Elastic constant C12, elastic constant C13 and elastic constant C44 for a set of crystals that contain silver

For 11 crystals that contain silver, the elastic constant C12, elastic constant C13 and elastic constant C44 were calculated in SevenNet at the SevenNet-l3i5 level and are listed below.

| crystal | structure | C12 (GPa) | C13 (GPa) | C44 (GPa) |
|---|---|---|---|---|
| Cs3K2AgSb2 | R-3m | 7.42 | 3.5 | 5 |
| Li3AgH4F8 | R-3m | 25.45 | 30.9 | 6 |
| Sr2Cd5Ag5 | P-6m2 | 39.14 | 40.7 | 13 |
| GdAgPb | P6_3/mmc | 55.75 | 44.7 | 23 |
| CuAg2Sn3 | R-3c | 74.06 | 52.8 | 23 |
| Th2Ag | I4/mcm | 75.26 | 61.6 | 13 |
| MgAg4Ge | P-6m2 | 76.02 | 51.7 | 0 |
| AlAgAu | R3m | 84.78 | 100.3 | 21 |
| Al4CoNiAg2 | I4mm | 86.92 | 129.6 | 29 |
| Al4CoAg | R-3m | 89.20 | 80.0 | 25 |
| AlNiAg | R3m | 105.72 | 103.4 | 35 |

- Of all entries, Al4CoNiAg2 has the highest elastic constant C13 at 129.6 GPa, while Cs3K2AgSb2 has the lowest at 3.5 GPa.
- By and large, elastic constant C12 increases along with elastic constant C13 across these crystals.
- One exception: CuAg2Sn3 has the higher elastic constant C13 (52.8 GPa against 51.7 GPa for MgAg4Ge), yet its elastic constant C12 (74.06 GPa) is lower than that of MgAg4Ge (76.02 GPa).
- The 4 crystals that contain aluminium have a mean elastic constant C13 of 103.3 GPa. The others average 40.8 GPa.